The table below lists the elastic constant C11, minimum optical phonon frequency and transverse speed of sound of 12 crystals that contain tungsten, as calculated with MACE-MPA-0 in MACE.

```
crystal  structure  C11 (GPa)  min. optical phonon at Γ (cm⁻¹)  transverse speed of sound (km/s)
Ta3WC4       Pm-3m      735.1                            41.85                               3.6
WMoSi4    I4_1/amd      582.6                           126.71                               4.8
W2Si3Ge     I4_1md      557.9                           111.36                               4.1
TaW2Mo      P4/mmm      492.9                           131.96                               2.7
TaVRuW       F-43m      426.7                           133.35                               2.6
WP         WC type      422.6                           290.20                               3.3
TaNbW2      P4/mmm      397.7                           134.92                               2.4
V2FeW      Heusler      391.4                           199.50                               2.8
NbCo4W       F-43m      345.2                            55.58                               2.7
TaW5N6        P3m1      295.6                            32.19                               1.9
VWC2         P-4m2      246.4                           106.25                               1.7
AlNiWMo      F-43m      229.4                            57.35                               1.9
```

- A higher elastic constant C11 is usually accompanied by a higher transverse speed of sound in this table.
- Not every pair follows the trend. TaVRuW, whose elastic constant C11 is higher than that of V2FeW (426.7 GPa versus 391.4 GPa), has a transverse speed of sound of 2.6 km/s, which is lower than the 2.8 km/s found for V2FeW.
- The elastic constant C11 is highest for Ta3WC4, with 735.1 GPa, and lowest for AlNiWMo, with 229.4 GPa.